Minimum direct gap, electron affinity and ionisation energy of sheets that contain sulfur

The following 6 sheets that contain sulfur were calculated with LDA in GPAW with local orbitals, and the table reports their minimum direct gap, electron affinity and ionisation energy. The crystal structures used here had previously been relaxed with r2SCAN+D3(BJ).

\begin{tabular}{lrrrr}
\hline
crystal & form & minimum direct gap (eV) & electron affinity (eV) & ionisation energy (eV) \\
\hline
Hf2Se3S & single layer & 0.562 & 5.4 & 5.83 \\
ZrSn3S8 & single layer & 1.061 & 6.1 & 6.69 \\
Hf2TiS6 & single layer & 0.502 & 5.8 & 6.35 \\
ZrHfSe3S & 2 layers & 0.395 & 5.6 & 5.86 \\
Hf2SnS6 & 2 layers & 1.339 & 5.9 & 6.74 \\
TiS3 & 2 layers & 0.183 & 5.3 & 5.53 \\
\hline
\end{tabular}

In general, the ionisation energy rises with the electron affinity, though not in every case. A case that does not fit is the comparison of ZrSn3S8 (electron affinity 6.1 eV, ionisation energy 6.69 eV) with Hf2SnS6 (electron affinity 5.9 eV, ionisation energy 6.74 eV), where the larger electron affinity is accompanied by a lower ionisation energy. Among the crystals listed, Hf2SnS6 has the highest ionisation energy, at 6.74 eV, while TiS3 has the lowest, at 5.53 eV.